### Values of degree of spin polarisation near the Fermi level, density of states near the Fermi level and net spin moment per atom for crystals that contain platinum

The table below lists the degree of spin polarisation near the Fermi level, density of states near the Fermi level and net spin moment per atom of 13 crystals that contain platinum, calculated with PW91 in FLEUR. The crystal structures were relaxed beforehand with PBEsol.

| crystal | structure | degree of spin polarisation (%) | DOS within 0.2 eV of the Fermi level (states/eV per atom) | net moment per atom (μB) |
|---|---|---|---|---|
| FePt3B4 | Cm | 21 | 0.3 | 0.04 |
| MnAgPtSn | F-43m | 7 | 0.4 | 1.00 |
| MnAgPtPb | F-43m | 24 | 0.4 | 1.07 |
| MnPtSn | half-Heusler | 21 | 0.6 | 1.18 |
| Fe2CoNi4Pt | Pmmm | 45 | 0.6 | 1.28 |
| Fe2CoNi2Pt3 | Pmmm | 41 | 0.6 | 1.28 |
| Fe2CoCu3Pt2 | Pmm2 | 60 | 0.7 | 1.04 |
| MnFeNi3Pt3 | P4mm | 26 | 0.8 | 1.16 |
| Fe2Ni2PdPt3 | Pmmm | 55 | 0.9 | 1.16 |
| Fe2Pd3Pt3 | P4mm | 40 | 1.0 | 1.04 |
| Fe2CoPt2Ir3 | Pmm2 | 9 | 1.0 | 0.94 |
| Fe2CoPt2Ru3 | Pmm2 | 4 | 1.2 | 0.74 |
| CoCuPt | P6_3/mmc | 74 | 1.2 | 0.70 |

For the crystals listed, the net spin moment per atom varies without any clear dependence on the density of states near the Fermi level. The 4 crystals that contain manganese have a mean density of states near the Fermi level of 0.6 states/eV per atom, compared with 0.8 states/eV per atom for the rest.